We calculated the lattice parameter a and maximum atomic spin moment of 11 crystals of space group Fm-3m that contain oxygen with PBE+U, using VASP. The table collects the results. Unlike the other columns, the mean atomic mass is taken from the formula alone.

| crystal | mean atomic mass (u) | a (Å) | max. spin moment of an atom (μB) |
|---|---|---|---|
| Ca2CrReO6 | 41.4 | 7.82 | 2.71 |
| Sr2VRhO6 | 42.5 | 7.84 | 0.00 |
| Sr2TaNiO6 | 51.1 | 7.97 | 1.56 |
| Ba2VRhO6 | 52.5 | 8.00 | 0.00 |
| Ba2VMnO6 | 47.7 | 8.03 | 4.04 |
| Ba2ZrMnO6 | 51.7 | 8.15 | 3.09 |
| Ba2MnMoO6 | 52.2 | 8.27 | 4.58 |
| Co6NiO8 | 36.0 | 8.47 | 2.66 |
| MnZn6O8 | 38.3 | 8.48 | 3.21 |
| CrIn6Sn2O9 | 62.4 | 10.71 | 3.96 |
| MnIr3O4F6 | 57.8 | 10.79 | 4.73 |

Crystals with a larger lattice parameter a mostly have a larger maximum atomic spin moment too. Ba2VRhO6 and Ca2CrReO6 go against this. Ba2VRhO6 has the larger lattice parameter a, 8.00 Å to 7.82 Å, while its maximum atomic spin moment of 0.00 μB is smaller than the 2.71 μB of Ca2CrReO6. A further exception is Co6NiO8 compared with Ba2VMnO6. By lattice parameter a, Co6NiO8 comes out ahead with 8.47 Å against 8.03 Å. Its maximum atomic spin moment is nonetheless smaller, 2.66 μB against 4.04 μB.